# Table of mean nearest-neighbour distance and density for crystals that contain tin

UPET was used with PET-OMat-S to calculate the mean nearest-neighbour distance and density of 8 crystals that contain tin. The table gives the results. The mean atomic mass comes from the formula alone. No calculation is needed for it.

```
crystal,structure,mean nearest-neighbour distance (Å),density (g/cm³),mean atomic mass (u)
ReSnO5,Amm2,1.9067,6.376,55.0
Sn2SeS3,Imm2,2.6252,4.540,68.8
TiMn5Sn2,Amm2,2.5313,7.983,70.0
Sn4SeS3,Cmmm,2.9319,5.254,81.2
PtSiSnC,P3m1,2.1592,8.768,88.5
HgSnTeS,P4/mmm,2.8342,7.184,119.7
CoIr2Sn3,Cmmm,2.6950,11.428,133.3
GeSn2Pb7,Imm2,2.9362,7.321,176.0
```

For GeSn2Pb7, the mean nearest-neighbour distance is 2.9362 Å. No other crystal here reaches that. At the other end stands ReSnO5, with 1.9067 Å. Where the mean nearest-neighbour distance is larger, the mean atomic mass is mostly higher too. Check Sn2SeS3 and PtSiSnC for yourself. Sn2SeS3 has the larger mean nearest-neighbour distance (2.6252 Å, against 2.1592 Å for PtSiSnC), yet its mean atomic mass (68.8 u) is lower than that of PtSiSnC (88.5 u). Sn4SeS3 and CoIr2Sn3 form another exception. Sn4SeS3 has the larger mean nearest-neighbour distance, 2.9319 Å against 2.6950 Å. Its mean atomic mass is nonetheless lower, 81.2 u against 133.3 u. The mean nearest-neighbour distance is almost equal for Sn4SeS3 (2.9319 Å) and GeSn2Pb7 (2.9362 Å). The mean atomic mass is not: 81.2 u for Sn4SeS3, 176.0 u for GeSn2Pb7.